Listed below are 9 crystals with the zinc-blende structure together with their lattice parameter a, minimum direct gap and density. Each value is the result of a PW91 calculation performed in GPAW.

```json
[
  {"crystal": "ZnTe", "a (Å)": 6.16, "minimum direct gap (eV)": 1.1, "density (g/cm³)": 5.48},
  {"crystal": "SiC", "a (Å)": 4.39, "minimum direct gap (eV)": 4.6, "density (g/cm³)": 3.16},
  {"crystal": "BAs", "a (Å)": 4.81, "minimum direct gap (eV)": 3.3, "density (g/cm³)": 5.10},
  {"crystal": "CdS", "a (Å)": 5.91, "minimum direct gap (eV)": 1.0, "density (g/cm³)": 4.65},
  {"crystal": "ZnSe", "a (Å)": 5.72, "minimum direct gap (eV)": 1.1, "density (g/cm³)": 5.11},
  {"crystal": "BP", "a (Å)": 4.55, "minimum direct gap (eV)": 3.4, "density (g/cm³)": 2.95},
  {"crystal": "ZnO", "a (Å)": 4.61, "minimum direct gap (eV)": 0.7, "density (g/cm³)": 5.53},
  {"crystal": "BN", "a (Å)": 3.62, "minimum direct gap (eV)": 8.8, "density (g/cm³)": 3.47},
  {"crystal": "ZnS", "a (Å)": 5.44, "minimum direct gap (eV)": 2.0, "density (g/cm³)": 4.03}
]
```

Crystals with a larger lattice parameter a tend to have a smaller minimum direct gap, although the relation is not strict. One departure from the trend concerns ZnTe and ZnO. With a lattice parameter a of 6.16 Å, ZnTe lies above ZnO at 4.61 Å, but its minimum direct gap, 1.1 eV, is larger than that of ZnO, 0.7 eV. Dividing the table into the 3 crystals that contain boron and the remainder gives mean lattice parameters a of 4.33 Å and 5.37 Å, respectively.